Effective electron mass, formation energy and minimum direct gap calculated for crystals of space group P-4m2

For 15 crystals of space group P-4m2, the effective electron mass, formation energy and minimum direct gap were calculated with PBEsol using Quantum ESPRESSO 7.5, and the results are collected in the table. Unlike the other columns, the mean atomic mass did not come from the calculations. It followed directly from the formula.

| crystal | mean atomic mass (u) | electron mass (mₑ) | formation energy (eV/atom) | minimum direct gap (eV) |
|---|---|---|---|---|
| ZrHf3O8 | 63 | 0.963 | -3.5996 | 4.37 |
| Zr2HfSnO8 | 51 | 0.450 | -3.0376 | 2.53 |
| HfSnO4 | 60 | 0.289 | -2.6016 | 2.03 |
| Li12WMoN8 | 22 | 2.741 | -0.8416 | 2.92 |
| Li12CrMoN8 | 16 | 3.988 | -0.7977 | 1.93 |
| NaHfCuN2 | 59 | 0.278 | -0.6645 | 0.82 |
| KLiH2S2 | 19 | 0.475 | -0.6502 | 3.00 |
| CsTiCuN2 | 54 | 0.567 | -0.6352 | 1.02 |
| Nb2Co2SiGe | 67 | 0.228 | -0.6255 | 1.22 |
| ZnPbS2 | 84 | 0.337 | -0.4682 | 1.50 |
| Cd2TeS | 96 | 0.059 | -0.4596 | 0.40 |
| Zn4Te3Se | 90 | 0.085 | -0.4431 | 1.07 |
| AlGa3Sb2As2 | 79 | 0.025 | -0.1882 | 0.30 |
| TiSi3C4 | 23 | 0.370 | -0.1520 | 1.27 |
| GePbC2 | 76 | 0.065 | 1.0089 | 0.45 |

The mean atomic mass and the effective electron mass mostly ran in opposite directions: crystals with a higher mean atomic mass generally showed a smaller effective electron mass. ZrHf3O8 did not follow this tendency. Its mean atomic mass was higher than that of TiSi3C4 (63 u against 23 u), yet its effective electron mass was larger, at 0.963 mₑ against 0.370 mₑ. The largest effective electron mass in the table was found for Li12CrMoN8 (3.988 mₑ), the smallest effective electron mass for AlGa3Sb2As2 (0.025 mₑ).